This table gives the maximum zone-centre phonon frequency without LO shift and elastic constant C13 of 9 crystals of space group P-6m2. The values are results of calculations with PBEsol in the unnamed code.

| crystal | max. phonon at Γ, no LO shift (cm⁻¹) | C13 (GPa) |
|---|---|---|
| TiAlW | 302.6 | 51.4 |
| Ta2VN3 | 644.5 | 151.1 |
| ZrHfNb2N4 | 647.8 | 161.8 |
| Ti2Ta2VN5 | 645.7 | 124.2 |
| Ca6InAg | 211.5 | 16.0 |
| In2Ni3Ag | 265.4 | 69.7 |
| Zr2HfNbN4 | 658.3 | 161.0 |
| W3MoN4 | 586.2 | 267.3 |
| TaNbGe2 | 319.9 | 19.3 |

The maximum zone-centre phonon frequency without LO shift and the elastic constant C13 tend to rise together. Where the maximum zone-centre phonon frequency without LO shift is higher, the elastic constant C13 is mostly higher too. Compare Ti2Ta2VN5 and W3MoN4. The maximum zone-centre phonon frequency without LO shift of Ti2Ta2VN5 is higher, at 645.7 cm⁻¹ against 586.2 cm⁻¹. Yet its elastic constant C13 is lower: 124.2 GPa against 267.3 GPa.

At the top of the range lies W3MoN4, with an elastic constant C13 of 267.3 GPa. At the bottom lies Ca6InAg, with 16.0 GPa. The mean elastic constant C13 is 173.1 GPa among the 5 crystals that contain nitrogen. It is 39.1 GPa among all other entries.